This table gives 15 crystals that contain titanium with their volume per atom and density, calculated in GPAW with PBEsol+D3(BJ). The mean atomic mass is fixed by the formula and is not a result of the runs.

```
crystal    structure  mean atomic mass (u)  volume per atom (Å³)  density (g/cm³)
TiB2          P6/mmm                  23.2                   8.2              4.7
TiC        rock salt                  29.9                   9.7              5.1
TiO            Pm-3m                  31.9                  10.8              4.9
Ti2Co    cubic Laves                  51.6                  13.4              6.4
TiSi            Cmmm                  38.0                  13.5              4.7
TiAl3     Cu3Au type                  32.2                  14.8              3.6
TiAl         WC type                  37.4                  15.5              4.0
TiAg          P4/nmm                  77.9                  15.8              8.2
TiAu          P4/nmm                 122.4                  15.9             12.8
Ti3Ta          Fm-3m                  81.1                  15.9              8.5
Ti3Nb     Cu3Au type                  59.1                  16.1              6.1
TiNb            Cmmm                  70.4                  16.1              7.3
Ti3Sn          Fm-3m                  65.6                  16.4              6.6
TiSe          P4/nmm                  63.4                  19.5              5.4
TiTe2      CdI2 type                 101.0                  23.3              7.2
```

Volume per atom is largest for TiTe2 (23.3 Å³) and smallest for TiB2 (8.2 Å³). On the whole, volume per atom follows mean atomic mass: the higher the mean atomic mass, the larger the volume per atom, with exceptions. Compare TiAu and TiSe. TiAu has a higher mean atomic mass (122.4 u vs 63.4 u), but its volume per atom is smaller: 15.9 Å³ vs 19.5 Å³.